The table lists the calculated elastic constant C13, density and elastic constant C33 of 6 crystals that contain nitrogen. All values were obtained with PET-OMAD-S in UPET.

```
crystal   structure  C13 (GPa)  density (g/cm³)  C33 (GPa)
GaInBN3        P3m1     124.73            6.059        447
TaRuN        P4/nmm     190.89           13.938        420
ZrHf2N4         R3m     109.17            9.159        416
ScAl2N3        P3m1      89.75            3.337        362
Zr3Si3N8        P-6      60.77            4.132        307
Zr3Sn3N8         R3      63.16            5.736        157
```

The density ranges from 3.337 g/cm³ for ScAl2N3 to 13.938 g/cm³ for TaRuN. As a tendency, the crystals with the higher densities also have the higher elastic constants C13. The tendency does not hold for ZrHf2N4 compared with GaInBN3. Although the density of ZrHf2N4 is higher, at 9.159 g/cm³ against 6.059 g/cm³, its elastic constant C13 of 109.17 GPa is lower than the 124.73 GPa of GaInBN3.